Results for crystals that contain lead: elastic constant C33, mean nearest-neighbour distance, bulk modulus and elastic constant C44

Entries: 12 crystals that contain lead. Columns: elastic constant C33, mean nearest-neighbour distance, bulk modulus and elastic constant C44, as calculated with PBE in VASP.

```
crystal     structure  C33 (GPa)  mean nearest-neighbour distance (Å)  bulk modulus (GPa)  C44 (GPa)
SnPbTeS           R3m         40                               3.0210                33.8        3.3
MgPb3           P-6m2         49                               3.3166                37.7        5.0
Cs2GePbCl6     P4/mmm         50                               2.9393                23.4        6.9
Li4PbSe2I2     P4/mmm         34                               2.7002                23.2        8.6
K2Pb2SbP         P3m1         25                               3.0633                19.1       10.8
CdPb2Te3        P-3m1         59                               3.1775                41.2       18.2
CaPbF4         P4/mmm        134                               2.4551                71.8       22.6
Fe2SnPbO6          R3        161                               2.0230               116.2       34.2
PbSb2O6         P-31m         97                               2.0889                93.2       35.3
SrTi2PbO6        P4mm         43                               2.0280                73.1       49.1
Sr2TiPbO6      P4/mmm        251                               2.1645               133.2       65.5
Si2PbN4         I-42d        181                               1.8128               169.6      120.9
```

In most cases a higher elastic constant C33 comes with a higher bulk modulus. Not every pair follows this. For Cs2GePbCl6 the elastic constant C33 is 50 GPa, for SrTi2PbO6 it is 43 GPa, yet the bulk modulus of Cs2GePbCl6, at 23.4 GPa, is lower than the 73.1 GPa of SrTi2PbO6. The bulk modulus is highest for Si2PbN4 and lowest for K2Pb2SbP, at 169.6 GPa and 19.1 GPa.